Computed values for crystals of space group P4/mmm: density of states near the Fermi level and net spin moment per atom

I calculated the density of states near the Fermi level and net spin moment per atom of 7 crystals of space group P4/mmm with WC, using FLEUR, and put the results in the table below. The structures were relaxed beforehand with r2SCAN, not with the method used for these values. The mean atomic mass isn't a calculated result. It follows directly from the formula.

<table>
<tr><th>crystal</th><th>mean atomic mass (u)</th><th>DOS within 0.2 eV of the Fermi level (states/eV per atom)</th><th>net moment per atom (μB)</th></tr>
<tr><td>Mn4Al5Ni</td><td>41.3</td><td>0.520</td><td>0.93</td></tr>
<tr><td>Mn4Al5Co</td><td>41.4</td><td>0.484</td><td>0.93</td></tr>
<tr><td>Mn5Al4Ga</td><td>45.2</td><td>1.146</td><td>1.01</td></tr>
<tr><td>Mn2AlCo4Ge</td><td>55.7</td><td>0.409</td><td>1.13</td></tr>
<tr><td>Fe3Co2Ni</td><td>57.3</td><td>1.069</td><td>2.07</td></tr>
<tr><td>Mn2CoPd</td><td>68.8</td><td>0.547</td><td>2.26</td></tr>
<tr><td>Mn4In5Ni</td><td>85.3</td><td>0.728</td><td>1.32</td></tr>
</table>

The 4 crystals that contain aluminium have a mean net spin moment per atom of 1.00 μB, the others one of 1.88 μB. I see a tendency for a larger net spin moment per atom to come with a higher mean atomic mass, with a few entries that don't follow it. One case that doesn't fit is Fe3Co2Ni compared with Mn4In5Ni. The net spin moment per atom of Fe3Co2Ni is 2.07 μB and that of Mn4In5Ni is 1.32 μB, but the mean atomic mass of Fe3Co2Ni (57.3 u) is lower than the 85.3 u of Mn4In5Ni.